Table of change in volume per atom and substitution energy for silicon-doped crystals

For each of 12 silicon-doped crystals, the change in volume per atom and substitution energy were calculated with PBEsol using VASP 6.6.1 and are given in the table below.

```
crystal      crystal structure                      defect  change in volume (%)  substitution energy (eV)
Al5Ni2                    R-3m  Si-doped, cell of 28 atoms                 −0.61                      0.12
Nb6BiSb                   Pm-3  Si-doped, cell of 32 atoms                 −1.07                     −0.12
AlB5N6                      R3  Si-doped, cell of 48 atoms                  4.18                     11.10
Ti3Al                 P6_3/mmc  Si-doped, cell of 24 atoms                 −1.22                     −0.93
LiBO2                    I-42d  Si-doped, cell of 32 atoms                  6.43                      4.24
AlGa2P3                   P3m1  Si-doped, cell of 24 atoms                 −1.03                      1.21
Al4GaSb2As3                R3m  Si-doped, cell of 30 atoms                 −2.00                      0.72
Ga2InBi2Sb                P3m1  Si-doped, cell of 24 atoms                  0.47                      0.93
AlIr                 CsCl type  Si-doped, cell of 32 atoms                 −0.13                      1.33
AlGaInP3                  P3m1  Si-doped, cell of 36 atoms                 −0.33                      1.72
GaIr                 CsCl type  Si-doped, cell of 32 atoms                 −0.25                      0.09
ScGaIn2O6                   R3  Si-doped, cell of 40 atoms                 −0.38                     −0.89
```

Sorting by substitution energy shows a tendency: a higher substitution energy is usually paired with a larger change in volume per atom. The tendency does not hold for Si-doped AlGa2P3 and Si-doped GaIr. Although Si-doped AlGa2P3 has the higher substitution energy, 1.21 eV against 0.09 eV, its change in volume per atom of −1.03 % is smaller than the −0.25 % of Si-doped GaIr. Of all entries, Si-doped AlB5N6 has the highest substitution energy (11.10 eV). The lowest belongs to Si-doped Ti3Al (−0.93 eV). All defects are neutral, and defect energies refer to atoms exchanged with the pure elements.